**Calculated defect formation energy and maximum gap near the Fermi level of point defects in crystals that contain mercury**

The table below gives the defect formation energy and maximum gap near the Fermi level of 8 point defects in crystals that contain mercury, as calculated with LDA in CP2K.

```
crystal,crystal structure,defect,defect formation energy (eV),max. gap near the Fermi level (eV)
Cd4Hg2Se3S3,Cm,"Cd vacancy (site 4 of 4), cell of 23 atoms",3.233,0.3
CdHg2S3,P3m1,"S interstitial, cell of 25 atoms",1.295,0.3
Cd3Hg3Te4Se2,Cm,"Se vacancy (site 1 of 2), cell of 23 atoms",2.031,0.4
Hg2SeS,P-4m2,"Se vacancy, cell of 31 atoms",1.760,0.4
CdHgTeSe,Pmm2,"Se vacancy, cell of 31 atoms",2.214,0.6
Hg2SO4,P2/c,"S vacancy, cell of 27 atoms",8.255,0.9
CdHgSeS,R3m,"Se vacancy, cell of 27 atoms",1.450,1.0
Hg3Te2Br2,I2_13,"Br vacancy, cell of 27 atoms",2.311,1.5
```

At the upper end of the range in defect formation energy stands the S vacancy in Hg2SO4, with 8.255 eV. At the lower end stands the S interstitial in CdHg2S3, with 1.295 eV. Within this set of crystals, the defect formation energy shows no evident dependence on the maximum gap near the Fermi level. The mean defect formation energy is 2.045 eV for the 5 crystals that contain cadmium, as against 4.109 eV for the rest of the table.